## Computed density and mean nearest-neighbour distance of crystals of space group Imma

For 9 crystals of space group Imma, PBE calculations in GPAW 26.7.0 yield the density and mean nearest-neighbour distance shown in the table. The mean atomic mass does not come from the calculations. It follows directly from the formula.

```
crystal     density (g/cm³)  mean nearest-neighbour distance (Å)  mean atomic mass (u)
PdPt                 16.250                                2.790                150.75
LiBiI4                4.895                                3.061                120.59
TiSnTe4               5.867                                2.825                112.83
Na2BiSbSe4            5.350                                2.959                 86.58
YNiCu                 7.158                                2.723                 70.38
Zr3TiN2               6.364                                2.190                 58.26
AlCo                  5.870                                2.463                 42.96
AlInO3                6.101                                1.961                 37.96
YAlO3                 5.217                                1.977                 32.78
```

Crystals with a larger mean nearest-neighbour distance mostly have a higher mean atomic mass as well. Compare Na2BiSbSe4 and PdPt. The mean nearest-neighbour distance of Na2BiSbSe4 is larger, 2.959 Å against 2.790 Å, yet its mean atomic mass of 86.58 u is lower than the 150.75 u of PdPt. LiBiI4 has the largest mean nearest-neighbour distance in the table, at 3.061 Å, and AlInO3 the smallest, at 1.961 Å.